Values of density of states near the Fermi level and volume per atom for 16 crystals that contain bismuth. They were calculated in VASP 6.6.1 with PBEsol. Mean atomic mass comes from the formula alone, not from the calculations.

\begin{tabular}{lrrr}
\hline
crystal & DOS within 0.2 eV of the Fermi level (states/eV per atom) & volume per atom (Å³) & mean atomic mass (u) \\
\hline
RuBiO3 (cubic perovskite) & 0.74 & 12.11 & 72 \\
InNi3Cu3Bi (Pm) & 0.53 & 13.66 & 86 \\
V4AlPd2Bi (Cm) & 1.00 & 15.02 & 82 \\
ZnBiF6 (R-3) & 0.24 & 16.17 & 49 \\
LiCo4Bi2P (P4/mmm) & 1.12 & 18.92 & 86 \\
InAg7AuBi (Pm) & 0.29 & 19.26 & 128 \\
SrPt2BiP (I4mm) & 0.50 & 21.64 & 144 \\
AgAu2Bi (P-6m2) & 0.41 & 22.36 & 178 \\
MgMnBi (half-Heusler) & 0.86 & 22.79 & 96 \\
Ga3BiP2 (P3m1) & 0.17 & 23.59 & 80 \\
CaCuBi (half-Heusler) & 0.07 & 23.76 & 104 \\
ZnSiBiAs (R3m) & 0.06 & 25.62 & 94 \\
LiLaBi2 (P4/nmm) & 0.31 & 27.18 & 141 \\
Mg4Bi2Se (P4/mmm) & 0.38 & 27.96 & 85 \\
Ga3Bi2As (Imm2) & 0.07 & 28.40 & 117 \\
Na2YBiSb (P4/nmm) & 0.17 & 28.60 & 93 \\
\hline
\end{tabular}

The highest density of states near the Fermi level is that of LiCo4Bi2P, at 1.12 states/eV per atom. The lowest density of states near the Fermi level is that of ZnSiBiAs, at 0.06 states/eV per atom. The density of states near the Fermi level mostly runs against the volume per atom. A larger volume per atom tends to mean a lower density of states near the Fermi level. MgMnBi goes against this: its volume per atom is larger than that of ZnBiF6 (22.79 Å³ against 16.17 Å³), yet its density of states near the Fermi level is higher (0.86 states/eV per atom against 0.24 states/eV per atom). Similar volume per atom does not mean similar density of states near the Fermi level here. AgAu2Bi and MgMnBi have 22.36 Å³ and 22.79 Å³, but 0.41 states/eV per atom and 0.86 states/eV per atom.